**Surface energy relative to the bulk and H2 and ionisation energy of selected films with (11-20) faces**

All values below are calculated results, not measurements: surface energy relative to the bulk and H2 and ionisation energy of 9 films with (11-20) faces, obtained with r2SCAN using the unnamed code.

<table>
<tr><th>crystal</th><th>crystal structure</th><th>film</th><th>surface energy against bulk and H2 (J/m²)</th><th>ionisation energy (eV)</th></tr>
<tr><td>Si3Sn(11-20)</td><td>R3m</td><td>12.2 Å, H-capped</td><td>0.08</td><td>4.6</td></tr>
<tr><td>Si2GeSn(11-20)</td><td>P3m1</td><td>8.1 Å, H-capped</td><td>0.19</td><td>4.9</td></tr>
<tr><td>SiGe(11-20)</td><td>P3m1</td><td>7.9 Å, H-capped</td><td>0.21</td><td>4.7</td></tr>
<tr><td>Si2Ge3Sn(11-20)</td><td>P3m1</td><td>4.0 Å, H-capped</td><td>0.22</td><td>5.1</td></tr>
<tr><td>SiGe3Sn2(11-20)</td><td>P3m1</td><td>6.3 Å, H-capped</td><td>0.28</td><td>4.8</td></tr>
<tr><td>GeSn(11-20)</td><td>P3m1</td><td>8.6 Å, H-capped</td><td>0.30</td><td>4.6</td></tr>
<tr><td>Ge3Sn(11-20)</td><td>P3m1</td><td>8.3 Å, H-capped</td><td>0.31</td><td>4.8</td></tr>
<tr><td>Ge2Sn(11-20)</td><td>P3m1</td><td>8.5 Å, H-capped</td><td>0.35</td><td>4.6</td></tr>
<tr><td>GeSn3(11-20)</td><td>P3m1</td><td>9.1 Å, H-capped</td><td>0.41</td><td>4.8</td></tr>
</table>

Of all entries, GeSn3(11-20) has the highest surface energy relative to the bulk and H2, at 0.41 J/m². Si3Sn(11-20) has the lowest, at 0.08 J/m². Sorted by ionisation energy, the surface energy relative to the bulk and H2 values are scattered without a clear pattern. The 5 crystals that contain silicon have a mean surface energy relative to the bulk and H2 of 0.20 J/m², the rest a mean of 0.34 J/m².